The table lists the minimum optical phonon frequency, elastic constant C44, formation energy and elastic constant C33 of 14 crystals of space group P4/mbm. All values were calculated with PET-OMat-S in UPET 0.3.1.

```
crystal	min. optical phonon at Γ (cm⁻¹)	C44 (GPa)	formation energy (eV/atom)	C33 (GPa)
Lu2Pd2Sn	53	47	-0.94	127.9
Ti2IrSi2	77	110	-0.91	231.9
Ti2RuSi2	88	106	-0.80	194.7
Y2TiGe2	76	72	-0.73	139.6
Gd2AgGe2	42	58	-0.71	129.5
TiTa2Si2	97	138	-0.67	309.1
Lu2AgGe2	33	66	-0.66	162.3
La2Ni2Sn	36	28	-0.54	86.7
Pr2SnPb2	40	27	-0.52	89.7
Hf3Ga2	80	98	-0.44	141.3
Sc2Ag2Sn	50	46	-0.36	112.5
Li3Ge2	67	22	-0.27	72.9
Ge2Sn3	25	18	0.16	58.6
Ga3Ge2	40	19	0.17	54.1
```

There is a broad trend in the table. A higher elastic constant C44 tends to go with a higher elastic constant C33, though not in every case. Y2TiGe2 and Lu2AgGe2 go against this. Although Y2TiGe2 has the higher elastic constant C44 of the two (72 GPa and 66 GPa), its elastic constant C33 of 139.6 GPa is lower than the 162.3 GPa of Lu2AgGe2. At one end of the elastic constant C33 column stands TiTa2Si2 with 309.1 GPa. At the other end stands Ga3Ge2 with 54.1 GPa.